The table below lists the maximum atomic spin moment and density of states near the Fermi level of 16 films that contain cobalt, as I calculated them with LDA (VWN) in FLEUR MaX-R8.1. Before the calculations, the crystal structures had been relaxed with PBEsol.

```json
[
  {"crystal": "BeCo(110)", "crystal structure": "CsCl type", "film": "14.5 Å", "max. spin moment of an atom (μB)": 0.79, "DOS within 0.2 eV of the Fermi level (states/eV per atom)": 1.019},
  {"crystal": "AlCo2Cu(001)", "crystal structure": "–", "film": "8 Å, Al at the surface", "max. spin moment of an atom (μB)": 1.29, "DOS within 0.2 eV of the Fermi level (states/eV per atom)": 1.137},
  {"crystal": "Co3Rh(001)", "crystal structure": "–", "film": "14 Å, Rh at the surface", "max. spin moment of an atom (μB)": 1.62, "DOS within 0.2 eV of the Fermi level (states/eV per atom)": 1.508},
  {"crystal": "CoCu(10-10)", "crystal structure": "P-3m1", "film": "8.6 Å", "max. spin moment of an atom (μB)": 1.68, "DOS within 0.2 eV of the Fermi level (states/eV per atom)": 0.720},
  {"crystal": "Co3Ag(100)", "crystal structure": "Pmmn", "film": "8.2 Å", "max. spin moment of an atom (μB)": 1.78, "DOS within 0.2 eV of the Fermi level (states/eV per atom)": 1.177},
  {"crystal": "CoNi(110)", "crystal structure": "P4/mmm", "film": "3.5 Å", "max. spin moment of an atom (μB)": 1.79, "DOS within 0.2 eV of the Fermi level (states/eV per atom)": 1.690},
  {"crystal": "Co4Ni(001)", "crystal structure": "Immm", "film": "18.3 Å", "max. spin moment of an atom (μB)": 1.80, "DOS within 0.2 eV of the Fermi level (states/eV per atom)": 1.187},
  {"crystal": "Co3CuPd(001)", "crystal structure": "–", "film": "8 Å, Cu at the surface", "max. spin moment of an atom (μB)": 1.81, "DOS within 0.2 eV of the Fermi level (states/eV per atom)": 1.185},
  {"crystal": "Co3AgPd(001)", "crystal structure": "–", "film": "8 Å, Ag at the surface", "max. spin moment of an atom (μB)": 1.82, "DOS within 0.2 eV of the Fermi level (states/eV per atom)": 1.165},
  {"crystal": "CoPt2Ir(010)", "crystal structure": "–", "film": "8 Å, Co at the surface", "max. spin moment of an atom (μB)": 1.82, "DOS within 0.2 eV of the Fermi level (states/eV per atom)": 1.556},
  {"crystal": "Co3NiPd(001)", "crystal structure": "–", "film": "8 Å, Ni at the surface", "max. spin moment of an atom (μB)": 1.85, "DOS within 0.2 eV of the Fermi level (states/eV per atom)": 1.403},
  {"crystal": "Co3Pd2(001)", "crystal structure": "–", "film": "8 Å, Pd at the surface", "max. spin moment of an atom (μB)": 1.92, "DOS within 0.2 eV of the Fermi level (states/eV per atom)": 1.216},
  {"crystal": "CoRh(11-20)", "crystal structure": "WC type", "film": "7.9 Å", "max. spin moment of an atom (μB)": 1.93, "DOS within 0.2 eV of the Fermi level (states/eV per atom)": 1.745},
  {"crystal": "FeCoB(110)", "crystal structure": "Fmmm", "film": "7.1 Å", "max. spin moment of an atom (μB)": 2.54, "DOS within 0.2 eV of the Fermi level (states/eV per atom)": 0.818},
  {"crystal": "FeCo3(111)", "crystal structure": "Cu3Au type", "film": "8.0 Å", "max. spin moment of an atom (μB)": 2.67, "DOS within 0.2 eV of the Fermi level (states/eV per atom)": 1.113},
  {"crystal": "FeCo(100)", "crystal structure": "Cmmm", "film": "6.9 Å", "max. spin moment of an atom (μB)": 2.86, "DOS within 0.2 eV of the Fermi level (states/eV per atom)": 1.147}
]
```

The maximum atomic spin moment ranges from 0.79 μB for BeCo(110) to 2.86 μB for FeCo(100). Knowing the density of states near the Fermi level of a crystal in this table tells little about its maximum atomic spin moment. The maximum atomic spin moment of Co3AgPd(001) is 1.82 μB and that of FeCo(100) is 2.86 μB, although the density of states near the Fermi level of the two hardly differs (1.165 states/eV per atom and 1.147 states/eV per atom).